Calculated formation energy, density, density of states near the Fermi level and volume per atom of crystals that contain iridium

Listed here are 11 crystals that contain iridium together with their formation energy, density, density of states near the Fermi level and volume per atom. All values were obtained from PBE calculations carried out in VASP 6.6.1.

```
crystal,structure,formation energy (eV/atom),density (g/cm³),DOS within 0.2 eV of the Fermi level (states/eV per atom),volume per atom (Å³)
Al4NiIrRu2,R-3m,-0.7823,8.8,0.19,13.21
Ir3Ru7,P3m1,-0.0289,15.3,0.85,13.98
IrRu2,Immm,0.0034,15.6,1.01,14.02
FePtIr6,P4/mmm,0.0237,20.3,1.23,14.34
GaIr3,P6_3/mmc,-0.0317,18.4,0.98,14.60
PdIr4,C2/m,0.0604,19.9,1.17,14.63
Ti2PdIrSi4,Pm,-0.5180,7.1,0.56,14.73
PdIrSi2,Pmc2_1,-0.6455,10.0,0.22,14.79
Mn3Al3Ir2,P-6m2,-0.3772,8.6,0.60,15.26
Al5Ir,C2/m,-0.3142,5.9,0.33,15.29
AuIrGe2,Pmn2_1,-0.0911,12.8,0.34,17.32
```

Among these crystals, FePtIr6 shows the highest density of states near the Fermi level (1.23 states/eV per atom), while Al4NiIrRu2 shows the lowest (0.19 states/eV per atom). In most cases, a crystal with a higher formation energy than another also has the higher density of states near the Fermi level of the two. Against this tendency, the density of states near the Fermi level of Al5Ir is lower than that of Ti2PdIrSi4, 0.33 states/eV per atom as opposed to 0.56 states/eV per atom, even though Al5Ir has the higher formation energy of the two (-0.3142 eV/atom as opposed to -0.5180 eV/atom). The 3 crystals that contain aluminium have a mean density of states near the Fermi level of 0.37 states/eV per atom, compared with 0.80 states/eV per atom for the rest.